### Crystals of space group C2, calculated longitudinal speed of sound, Debye temperature and formation energy

Below are longitudinal speed of sound, Debye temperature and formation energy of 7 crystals of space group C2. All values were calculated with SevenNet-l3i5 in SevenNet 0.13.0.

```
crystal      longitudinal speed of sound (km/s)  elastic Debye temperature (K)  formation energy (eV/atom)
Si4Se7S                                    3.18                          212.1                     -0.4633
Al2Ga2InSb5                                3.47                          195.8                     -0.1450
RbK3Ta4O12                                 4.33                          289.7                     -2.6472
B3AsO6                                     5.64                          481.8                     -2.0925
Cu3Si2GeP6                                 5.74                          341.8                     -0.1386
Y2TaNbO8                                   5.88                          438.4                     -3.1711
Si3Ge2SnN8                                 8.29                          658.1                     -0.4197
```

The formation energy is highest for Cu3Si2GeP6, at -0.1386 eV/atom, and lowest for Y2TaNbO8, at -3.1711 eV/atom. Here the formation energy says little about the Debye temperature. Among the 3 crystals that contain oxygen, the mean formation energy is -2.6369 eV/atom. Among the others it is -0.2917 eV/atom.